## Results for point defects in crystals that contain germanium: distance to the site's neighbours and change in volume per atom

The table lists the distance to the site's neighbours and change in volume per atom of 8 point defects in crystals that contain germanium. All values were calculated with r2SCAN+D3(BJ) in the unnamed code.

```
crystal   crystal structure                      defect  mean distance to neighbours (Å)  change in volume (%)
ZrGeTe4              Cmc2_1  Sb-doped, cell of 36 atoms                           2.9188                  -0.7
Ge                  diamond  Ta-doped, cell of 32 atoms                           2.5213                   1.1
MgGeO3                  R-3                     16.7% S                           2.5147                  20.6
ZnGeAs2               I-42d  Si-doped, cell of 40 atoms                           2.3624                  -0.5
ZnGeN2               Pna2_1  Si-doped, cell of 32 atoms                           2.2485                   4.5
Si4GeC3               P-43m  Ga-doped, cell of 64 atoms                           2.1359                   0.3
Si7GeC8                 R3m                     4.17% N                           1.9349                  -0.4
BaGeB2O6                R-3                    7.14% Al                           1.7742                   1.1
```

In this table, the change in volume per atom does not follow the distance to the site's neighbours in any clear way. Sorted by distance to the site's neighbours, the table starts with BaGeB2O6 with 7.14% Al at 1.7742 Å. It ends with Sb-doped ZrGeTe4 at 2.9188 Å.